For 14 crystals that contain germanium we list here the maximum atomic spin moment and formation energy, which were obtained from calculations with PBE, carried out in VASP.

| crystal | structure | max. spin moment of an atom (μB) | formation energy (eV/atom) |
|---|---|---|---|
| InFe6Ge6 | P6/mmm | 1.94 | -0.009 |
| Ni4Au2Ge7 | C2/m | 0.00 | -0.177 |
| LaNiRhGe2 | P4/nmm | 0.00 | -0.828 |
| Ti4Ni4Ge7 | I4/mmm | 0.00 | -0.511 |
| CdFe6Ge6 | Cmcm | 1.94 | -0.031 |
| Co11Si4Ge | Pm-3m | 1.38 | -0.241 |
| YFe4Ge2Sn4 | I-42m | 0.75 | -0.172 |
| Co3NiSiGe | Pm | 0.76 | -0.320 |
| Hf6Mn16Si6Ge | R3m | 2.00 | -0.446 |
| GdGeSn | I-4m2 | 6.78 | -0.457 |
| Mn2Co3Ge | P6_3/mmc | 3.50 | -0.024 |
| Ni4SiGe8 | I4_1/a | 0.00 | 0.020 |
| FeAuPd2Ge2 | Pnma | 2.43 | -0.186 |
| CoRuSiGe | P2_1 | 0.80 | -0.373 |

Among these crystals the formation energy is highest for Ni4SiGe8, at 0.020 eV/atom, and lowest for LaNiRhGe2, at -0.828 eV/atom. No clear connection between the maximum atomic spin moment and the formation energy can be made out in this table. Grouping the crystals shows a mean formation energy of -0.099 eV/atom for the 4 that contain iron, set against -0.336 eV/atom for all the others.